### A table of calculated ionisation energy and minimum direct gap for films with (010) faces

We calculated the ionisation energy and minimum direct gap of 14 films with (010) faces with HSE06, using the unnamed plane-wave code, and collected the results in the table below. Structural relaxation had been performed beforehand with PBE.

| crystal | crystal structure | film | ionisation energy (eV) | minimum direct gap (eV) |
|---|---|---|---|---|
| CoAuSe2C2(010) | Pc | 5.6 Å | 5.000 | 1.00 |
| GaIn4As5(010) | Imm2 | 10.8 Å | 5.244 | 1.18 |
| GaIn3N4(010) | Cm | 8.7 Å | 5.930 | 1.39 |
| Ag4GeCS6(010) | Cm | 17.7 Å | 6.139 | 1.66 |
| SiGe(010) | Amm2 | 9.9 Å, H-capped | 4.856 | 1.67 |
| Mg3Zn4Cd2O9(010) | – | 15 Å, Cd at the surface | 6.025 | 2.30 |
| YScInN3(010) | Imm2 | 7.1 Å | 4.377 | 2.47 |
| MgZn2O3(010) | – | 15 Å, Zn at the surface | 7.112 | 3.22 |
| HfSnO4(010) | Cmmm | 13.8 Å | 8.548 | 3.39 |
| Sc2TaNbO8(010) | Cmmm | 10.4 Å | 8.109 | 3.44 |
| Mg3Zn2O5(010) | Immm | 8.6 Å | 6.085 | 3.92 |
| Mg2ZnO3(010) | Immm | 8.6 Å | 5.945 | 3.94 |
| TiO2(010) | Pbca | 9.3 Å | 9.058 | 4.21 |
| MgWO4(010) | P2/c | 11.5 Å | 8.127 | 4.96 |

In general, a larger minimum direct gap went together with a higher ionisation energy, although not in every case. Against this tendency, the minimum direct gap of YScInN3(010) (2.47 eV) exceeded that of GaIn3N4(010) (1.39 eV), while the ionisation energy of YScInN3(010), at 4.377 eV, was lower than that of GaIn3N4(010), at 5.930 eV.

The trend was likewise not followed by Mg2ZnO3(010) relative to MgZn2O3(010). The minimum direct gap was 3.94 eV for Mg2ZnO3(010) and 3.22 eV for MgZn2O3(010), while the ionisation energy was 5.945 eV for Mg2ZnO3(010) and 7.112 eV for MgZn2O3(010), so a larger minimum direct gap was paired with an ionisation energy that was lower. Averaged over the 8 crystals that contain oxygen, the minimum direct gap was 3.67 eV. The remaining crystals averaged 1.56 eV. The largest minimum direct gap in the table was found for MgWO4(010), at 4.96 eV, and the smallest for CoAuSe2C2(010), at 1.00 eV.